The table below lists the substitution energy and maximum atomic spin moment of 13 tantalum-doped crystals, calculated with PBEsol in Quantum ESPRESSO.

```
crystal     crystal structure                                                               defect  substitution energy (eV)  max. spin moment of an atom (μB)
TiSiC2                   P3m1                                           Ta-doped, cell of 36 atoms                       0.3                              0.08
MgTi2CdO6                  R3                                           Ta-doped, cell of 40 atoms                       1.5                              0.09
Li2WO4                 spinel                                           Ta-doped, cell of 28 atoms                       0.9                              0.15
WSnO5                      Pm                                           Ta-doped, cell of 28 atoms                      −1.0                              0.15
TiWO5                      Cc                                           Ta-doped, cell of 28 atoms                      −0.6                              0.19
HfWO5                      Cc                                           Ta-doped, cell of 28 atoms                      −0.7                              0.25
Hf3TiO8                 I-42m                                           Ta-doped, cell of 24 atoms                       3.0                              0.29
ZrHfSiGeO8                I-4                                           Ta-doped, cell of 48 atoms                       3.5                              0.39
VO2                  P4_2/mnm  Ta-doped, +1.6% biaxial strain in the (001) plane, cell of 24 atoms                      −1.7                              0.93
VCoSb            half-Heusler                                           Ta-doped, cell of 24 atoms                      −0.1                              1.38
BaSrCr2O6               Fm-3m                                           Ta-doped, cell of 40 atoms                      −4.1                              1.60
ZrVF6                   Fm-3m                                           Ta-doped, cell of 32 atoms                       4.1                              2.06
VFeRu2                Heusler                                           Ta-doped, cell of 32 atoms                      −0.1                              3.02
```

With a maximum atomic spin moment of 3.02 μB, Ta-doped VFeRu2 stands at the top of the set. Ta-doped TiSiC2 stands at the bottom, with 0.08 μB. No clear relation between maximum atomic spin moment and substitution energy is apparent in this table. The defects are neutral, and their energies refer to atoms exchanged with the pure elements.